Table of distance to the site's neighbours and substitution energy for tin-doped crystals

Using the unnamed code, I obtained the distance to the site's neighbours and substitution energy of 11 tin-doped crystals at the r2SCAN level. These calculated values are listed in the table.

| crystal | crystal structure | defect | mean distance to neighbours (Å) | substitution energy (eV) |
|---|---|---|---|---|
| Th3Tl5 | Cmcm | Sn-doped, cell of 32 atoms | 3.3049 | −0.5 |
| TiTaAl2 | P2/m | Sn-doped, cell of 36 atoms | 2.9332 | 0.3 |
| Nb4Al3 | P6/mmm | Sn-doped, cell of 28 atoms | 2.8765 | 1.1 |
| MnAl12 | Im-3 | Sn-doped, cell of 26 atoms | 2.8605 | 0.9 |
| BiAsSe | Pnma | Sn-doped, cell of 24 atoms | 2.8215 | 0.4 |
| InRh | CsCl type | Sn-doped, cell of 32 atoms | 2.7370 | 0.4 |
| CuPd | CsCl type | Sn-doped, cell of 32 atoms | 2.6370 | −1.8 |
| NiPdGe | P4/nmm | Sn-doped, cell of 24 atoms | 2.6137 | 0.6 |
| AlGa2As2P | P3m1 | Sn-doped, cell of 24 atoms | 2.5734 | 1.9 |
| Na3SbSeS3 | R3m | Sn-doped, cell of 32 atoms | 2.4303 | 0.5 |
| GeO2 | Pbcn | Sn-doped, cell of 24 atoms | 2.0248 | 0.3 |

I see no systematic connection between the substitution energy and the distance to the site's neighbours in these data. I find the highest substitution energy for Sn-doped AlGa2As2P (1.9 eV) and the lowest substitution energy for Sn-doped CuPd (−1.8 eV).